**Calculated minimum direct gap and ionisation energy of films that contain aluminium**

For 16 films that contain aluminium, the table reports the minimum direct gap and ionisation energy. All entries come from HSE06@PBE calculations that we run in GPAW 26.7.0. A preceding relaxation with PBEsol provides the crystal structures used here.

\begin{tabular}{lrrrr}
\hline
crystal & crystal structure & film & minimum direct gap (eV) & ionisation energy (eV) \\
\hline
GaAlN2(11-20) & P3m1 & 6.3 Å & 3.525 & 6.8 \\
AlN(110) & zinc blende & 9.3 Å & 4.164 & 6.6 \\
Al3GaS6(010) & Cm & 7.2 Å & 2.576 & 6.6 \\
AlGaInN3(010) & Cm & 6.5 Å & 2.525 & 6.3 \\
AlBN2(010) & Pmc2\_1 & 10.0 Å & 3.362 & 6.1 \\
Al3Ga2P4N(010) & Cm & 5.6 Å & 1.549 & 6.1 \\
InAlN2(11-20) & R3m & 9.9 Å & 2.014 & 6.0 \\
LaAlH6(11-20) & R-3m & 12.9 Å & 3.837 & 5.9 \\
Al4GaAs5(100) & Imm2 & 6.0 Å & 1.130 & 5.7 \\
AlInAsP(11-20) & R3m & 8.1 Å & 2.211 & 5.7 \\
AlInAs2(11-20) & R3m & 8.3 Å & 1.939 & 5.5 \\
AlGa4As5(100) & Imm2 & 6.0 Å & 1.055 & 5.4 \\
Al2SbAs(11-20) & P3m1 & 10.4 Å & 1.865 & 5.3 \\
AlIn2As3(010) & Imm2 & 18.9 Å & 1.410 & 5.3 \\
AlSb(10-10) & wurtzite & 11.3 Å & 1.631 & 5.1 \\
AlGaInSb3(010) & Imm2 & 8.9 Å & 1.143 & 4.9 \\
\hline
\end{tabular}

The ionisation energy ranges from 4.9 eV for AlGaInSb3(010) to 6.8 eV for GaAlN2(11-20). A higher ionisation energy mostly goes with a larger minimum direct gap in this set. Compared with LaAlH6(11-20), AlGaInN3(010) has a higher ionisation energy (6.3 eV against 5.9 eV), yet a smaller minimum direct gap (2.525 eV against 3.837 eV), contrary to the trend. We split the table into the 3 crystals that contain antimony and the others. Their mean ionisation energy is 5.1 eV and 6.0 eV, respectively.